Computed volume per atom, density and band gap for crystals of space group Pm that contain oxygen

This table covers 9 crystals of space group Pm that contain oxygen. It shows the volume per atom, density and band gap of each. The values were computed with PBE, using SIESTA.

| crystal | volume per atom (Å³) | density (g/cm³) | band gap (eV) |
|---|---|---|---|
| MgMn2CdO4 | 14.2 | 4.6 | 0.00 |
| Zn3CdO4 | 13.4 | 5.8 | 0.43 |
| ZnBe3SeO3 | 11.2 | 4.0 | 0.62 |
| TiWO5 | 12.3 | 6.0 | 1.32 |
| Mg3CdO4 | 13.5 | 3.8 | 1.68 |
| ZrTi2Pb3O9 | 13.8 | 7.6 | 2.16 |
| CsLiH2O2 | 15.9 | 3.0 | 3.03 |
| BaCaZr2O6 | 14.9 | 5.1 | 3.03 |
| La2LuYO6 | 15.1 | 7.0 | 4.02 |

The largest band gap belongs to La2LuYO6, with 4.02 eV. The smallest belongs to MgMn2CdO4, with 0.00 eV. Crystals with a larger volume per atom mostly have a larger band gap as well. This is a tendency, not a strict rule. MgMn2CdO4 and TiWO5 go against this tendency. MgMn2CdO4 has the larger volume per atom, 14.2 Å³ against 12.3 Å³. Yet its band gap is smaller, 0.00 eV against 1.32 eV.